### Table of substitution energy, change in volume per atom and density of states near the Fermi level for lead-doped crystals

The substitution energy, change in volume per atom and density of states near the Fermi level of 11 lead-doped crystals were calculated with PBE. The program was Quantum ESPRESSO. The results are in the table.

```
crystal	crystal structure	defect	substitution energy (eV)	change in volume (%)	DOS within 0.4 eV of the Fermi level (states/eV per atom)
In	I-43m	Pb-doped, cell of 29 atoms	0.0	0.330	0.455
ZrHfCN	P4/mmm	Pb-doped, cell of 32 atoms	6.9	2.769	0.226
Cd	hcp	Pb-doped, +2% biaxial strain in the (0001) plane, cell of 36 atoms	0.0	6.058	0.391
Sc3TiN4	Pm-3m	Pb-doped, cell of 32 atoms	6.3	4.768	0.157
MgCu2Sn	P6_3/mmc	Pb-doped, cell of 24 atoms	0.6	1.426	0.293
Li2CuP	P6_3/mmc	Pb-doped, cell of 32 atoms	2.9	6.019	0.117
Al6CoAg3	P3m1	Pb-doped, cell of 30 atoms	1.4	3.232	0.300
ScTaMo4	F-43m	Pb-doped, cell of 24 atoms	1.7	1.131	0.679
Nb	bcc	Pb-doped, cell of 32 atoms	0.5	0.857	1.238
ZrHfTi2N4	P2/m	Pb-doped, cell of 32 atoms	7.5	3.048	0.398
ZrSnTe	P4/nmm	Pb-doped, cell of 24 atoms	2.2	3.261	0.272
```

The change in volume per atom ranges from 0.330 % for Pb-doped In to 6.058 % for Pb-doped Cd. The density of states near the Fermi level and the change in volume per atom mostly move in opposite ways. A crystal with a higher density of states near the Fermi level usually has a smaller change in volume per atom. Not every pair follows the trend. Take Pb-doped Cd and Pb-doped ZrHfCN, with a density of states near the Fermi level of 0.391 states/eV per atom and 0.226 states/eV per atom. The change in volume per atom values are 6.058 % and 2.769 %. So the change in volume per atom of Pb-doped Cd is larger, against the trend. The density of states near the Fermi level of Pb-doped Cd is 0.391 states/eV per atom, close to the 0.398 states/eV per atom of Pb-doped ZrHfTi2N4. The change in volume per atom, however, is 6.058 % for Pb-doped Cd and 3.048 % for Pb-doped ZrHfTi2N4.

We treat neutral defects only. Atoms are exchanged with the pure elements, and the energies are given on that basis.